Crystals that contain beryllium and their calculated minimum optical phonon frequency, volume per atom and maximum zone-centre phonon frequency without LO shift

Calculated values of the minimum optical phonon frequency, volume per atom and maximum zone-centre phonon frequency without LO shift for 12 crystals that contain beryllium are summarized below. The calculations used PET-OMat-S as implemented in UPET 0.3.1.

| crystal | structure | min. optical phonon at Γ (cm⁻¹) | volume per atom (Å³) | max. phonon at Γ, no LO shift (cm⁻¹) |
|---|---|---|---|---|
| YNbBe2Si2 | P-3m1 | 170 | 14.98 | 643 |
| MgBe2P2 | P-3m1 | 160 | 14.35 | 503 |
| BeGeAsP | R3m | 79 | 18.94 | 532 |
| Sc2BeP2Te | P-6m2 | 67 | 24.21 | 893 |
| BeCdTeSe | P3m1 | 53 | 26.21 | 490 |
| Be4CdSe5 | I-4m2 | 50 | 19.48 | 568 |
| Be3HgSe2S2 | R3m | 27 | 18.44 | 602 |
| Mg2BeCd2HgS6 | Pm | 27 | 22.98 | 519 |
| Mg2BeCd2HgSe6 | Pm | 25 | 26.64 | 462 |
| BeAl2C2 | P-3m1 | -191 | 9.96 | 688 |
| Be3GeC2 | P6_3/mmc | -279 | 9.02 | 806 |
| BePbS2 | P4/mmm | -365 | 21.10 | 262 |

The minimum optical phonon frequency does not follow the maximum zone-centre phonon frequency without LO shift in any evident way here. The highest minimum optical phonon frequency in the table belongs to YNbBe2Si2 (170 cm⁻¹), and the lowest to BePbS2 (-365 cm⁻¹). Averaged over the 3 crystals that contain phosphorus, the minimum optical phonon frequency is 102 cm⁻¹. For the remaining crystals, the average is -54 cm⁻¹.

Where a phonon frequency in the table is negative, it should be read as an imaginary frequency. This means that the structure is not stable in the form considered.